Minimum direct gaps of crystals that contain barium

Calculated values of minimum direct gaps for 11 crystals that contain barium follow. Method: AM05, program: SIESTA. Before the calculations, each structure was relaxed using PBEsol. Unlike the other columns, mean atomic mass follows directly from the formula.

```
crystal       structure  minimum direct gap (eV)  mean atomic mass (u)
Ba2CaB2O6          C2/m                     4.23                    39
BaAlGaO3F2        P-62c                     4.11                    40
Ba2SrTi3O9         P4mm                     2.23                    43
BaSrZr2O6          Amm2                     3.44                    50
BaTi2PbO6         Fm-3m                     1.85                    54
Ba3HfTi2O9         Amm2                     2.27                    55
BaLaPbPO6         F-43m                     2.85                    61
Ba2ZrHfO6        P4/mmm                     3.40                    64
BaNa3LuSe4        P-43m                     2.71                    77
Ba10P5Br4Cl        R-3m                     1.43                    94
Ba10As5Br4Cl       R-3m                     1.46                   105
```

The minimum direct gap is largest for Ba2CaB2O6 at 4.23 eV and smallest for Ba10P5Br4Cl at 1.43 eV. Where the mean atomic mass is higher, the minimum direct gap is usually smaller. The trend breaks for Ba2ZrHfO6 and Ba2SrTi3O9. Although the mean atomic mass of Ba2ZrHfO6 is higher, at 64 u against 43 u, its minimum direct gap of 3.40 eV is larger than the 2.23 eV of Ba2SrTi3O9. Another case is BaNa3LuSe4 against BaTi2PbO6. The mean atomic mass is 77 u for BaNa3LuSe4 and 54 u for BaTi2PbO6, so BaNa3LuSe4 has the higher mean atomic mass. Its minimum direct gap, however, is larger, at 2.71 eV compared with 1.85 eV for BaTi2PbO6.